Calculated volume per atom, elastic constant C13 and Poisson's ratio for crystals that contain nitrogen

The table below covers 12 crystals that contain nitrogen. Its columns give the volume per atom, elastic constant C13 and Poisson's ratio. None of these values was measured. They come from HSE06 calculations in the unnamed plane-wave code.

<table>
<tr><th>crystal</th><th>structure</th><th>volume per atom (Å³)</th><th>C13 (GPa)</th><th>Poisson's ratio</th></tr>
<tr><td>VN</td><td>WC type</td><td>8.276</td><td>136.41</td><td>0.190</td></tr>
<tr><td>V3MoN4</td><td>P-6m2</td><td>8.683</td><td>148.26</td><td>0.195</td></tr>
<tr><td>VMo2N3</td><td>R32</td><td>9.347</td><td>225.26</td><td>0.253</td></tr>
<tr><td>TiMo3N4</td><td>P-3m1</td><td>9.680</td><td>202.37</td><td>0.244</td></tr>
<tr><td>Ta2VN3</td><td>R32</td><td>9.967</td><td>146.20</td><td>0.207</td></tr>
<tr><td>WMoN2</td><td>P3m1</td><td>11.541</td><td>271.22</td><td>0.373</td></tr>
<tr><td>ZrHf3N4</td><td>P4/mmm</td><td>11.634</td><td>126.68</td><td>0.259</td></tr>
<tr><td>YTaN2</td><td>P6_3/mmc</td><td>11.920</td><td>139.86</td><td>0.220</td></tr>
<tr><td>ZrCuN2</td><td>P3m1</td><td>11.954</td><td>98.98</td><td>0.393</td></tr>
<tr><td>MgHfN2</td><td>P3m1</td><td>12.411</td><td>74.69</td><td>0.318</td></tr>
<tr><td>MgZrN2</td><td>P3m1</td><td>12.589</td><td>74.78</td><td>0.318</td></tr>
<tr><td>Zr2N2O</td><td>I4/mmm</td><td>17.608</td><td>128.58</td><td>0.377</td></tr>
</table>

The largest volume per atom belongs to Zr2N2O (17.608 Å³). The smallest volume per atom belongs to VN (8.276 Å³). In most cases a higher Poisson's ratio goes with a larger volume per atom.

Take VMo2N3 and Ta2VN3. The Poisson's ratio of VMo2N3 is higher, 0.253 against 0.207. But its volume per atom is smaller, 9.347 Å³ against 9.967 Å³. Here is a pair with almost the same Poisson's ratio: WMoN2 at 0.373, Zr2N2O at 0.377. The volume per atom tells them apart. It is 11.541 Å³ for WMoN2 and 17.608 Å³ for Zr2N2O.